### Computed Fermi velocity and density of states near the Fermi level of crystals that contain palladium

Below are the Fermi velocity and density of states near the Fermi level of 18 crystals that contain palladium. All values were calculated with LDA using Elk. Structures used here come from an earlier relaxation with PBEsol.

| crystal | structure | mean Fermi velocity (×10⁵ m/s) | DOS within 0.2 eV of the Fermi level (states/eV per atom) |
|---|---|---|---|
| PdRh | P4/mmm | 3.6 | 1.7 |
| ZnPd3 | Cmmm | 3.9 | 0.8 |
| PdIr3 | Cu3Au type | 3.7 | 1.6 |
| Li2InPd | F-43m | 8.8 | 0.4 |
| Au3Pd | Cu3Au type | 8.4 | 0.3 |
| LiPd2Sn | Heusler | 8.7 | 0.4 |
| CuAgPdSn | F-43m | 10.2 | 0.3 |
| InNiPd2 | F-43m | 5.1 | 0.5 |
| PdSe | NiAs type | 4.7 | 0.5 |
| ScPd3 | Cu3Au type | 3.7 | 0.7 |
| PdPt3 | Cmmm | 3.3 | 1.8 |
| PdIrSi2 | P4/mmm | 5.0 | 0.6 |
| LiMgPdSn | F-43m | 9.7 | 0.3 |
| Li2AlPd | F-43m | 8.4 | 0.4 |
| FePd | CsCl type | 2.6 | 1.5 |
| PdPt3 | Cu3Au type | 3.1 | 1.8 |
| AgPd2Ru | Heusler | 2.3 | 1.2 |
| Au2PdSn | Heusler | 7.0 | 0.5 |

- Crystals with a higher Fermi velocity mostly have a lower density of states near the Fermi level.
- Not every pair follows this. For PdRh, the Fermi velocity is higher than for AgPd2Ru (3.6 ×10⁵ m/s against 2.3 ×10⁵ m/s), but the density of states near the Fermi level is higher (1.7 states/eV per atom against 1.2 states/eV per atom).
- A mean density of states near the Fermi level of 0.4 states/eV per atom is found for the 4 crystals that contain tin, against 1.0 states/eV per atom for the others.